# Survey of crystals of space group P3m1 with respect to elastic constant C44 and bulk modulus

The table below lists the elastic constant C44 and bulk modulus of 9 crystals of space group P3m1, calculated with PET-OMat-S in UPET 0.3.1.

```
crystal,C44 (GPa),bulk modulus (GPa)
Li18Si3Pb5,13.8,31.0
CdPbTeSe,2.1,31.8
GaIn2BBi4,14.2,35.6
Si4GeC,56.0,93.2
Al3CoAu,72.4,122.8
MnCo8Ni,83.8,132.0
Ti2TaSiC4,66.2,176.6
TaSi5C6,88.9,201.7
TaNbN,72.9,234.9
```

There is a general tendency for the elastic constant C44 to be higher in crystals with a higher bulk modulus. One departure from the trend concerns CdPbTeSe and Li18Si3Pb5. With a bulk modulus of 31.8 GPa, CdPbTeSe lies above Li18Si3Pb5 at 31.0 GPa, but its elastic constant C44, 2.1 GPa, is lower than that of Li18Si3Pb5, 13.8 GPa.

The bulk modulus ranges from 31.0 GPa for Li18Si3Pb5 to 234.9 GPa for TaNbN. Averaged over the 3 crystals that contain tantalum, the bulk modulus is 204.4 GPa. For the others, the average is 74.4 GPa.